Computed defect formation energy, outward shift of the neighbours and gap between filled and empty levels for point defects in crystals that contain silicon

The table below lists the defect formation energy, outward shift of the neighbours and gap between filled and empty levels of 8 point defects in crystals that contain silicon, all calculated with PBE in VASP.

| crystal | crystal structure | defect | defect formation energy (eV) | mean outward shift of neighbours (Å) | gap between filled and empty levels (eV) |
|---|---|---|---|---|---|
| LuScSi2O7 | C2 | O vacancy (site 3 of 4), cell of 32 atoms | 5.36 | -0.312 | 3.742 |
| YTaSi2O8 | I-4m2 | O vacancy (site 2 of 2), cell of 35 atoms | 5.18 | -0.223 | 1.567 |
| SiGe2SnO8 | Cmm2 | O vacancy (next to 1 Ge, 1 O, 1 Si and 1 Sn), cell of 23 atoms | 3.53 | -0.213 | 1.899 |
| Si3GeSn2N8 | Imm2 | Si-on-Sn antisite, cell of 28 atoms | -3.41 | -0.172 | 1.494 |
| Ba6SiGeO10 | I-42m | O vacancy (next to 1 Si), cell of 35 atoms | 5.67 | -0.086 | 2.143 |
| SiGeSnN4 | Pm | Ge-on-Si antisite (site 1 of 2), cell of 28 atoms | 2.30 | 0.084 | 1.497 |
| LaAlSi | I4_1md | La-on-Al antisite, cell of 30 atoms | 2.51 | 0.181 | 0.000 |
| HfSiO4 | Cmmm | Si vacancy, cell of 23 atoms | 11.64 | 0.337 | 0.000 |

The outward shift of the neighbours ranges from -0.312 Å for the O vacancy in LuScSi2O7 up to 0.337 Å for the Si vacancy in HfSiO4. There is a general tendency for the gap between filled and empty levels to be smaller in crystals whose outward shift of the neighbours is larger. The tendency does not hold for every pair. The O vacancy in Ba6SiGeO10 has the larger outward shift of the neighbours (-0.086 Å against -0.223 Å for the O vacancy in YTaSi2O8), yet its gap between filled and empty levels of 2.143 eV is larger than that of the O vacancy in YTaSi2O8, at 1.567 eV. The defects are neutral, and their energies refer to atoms exchanged with the pure elements.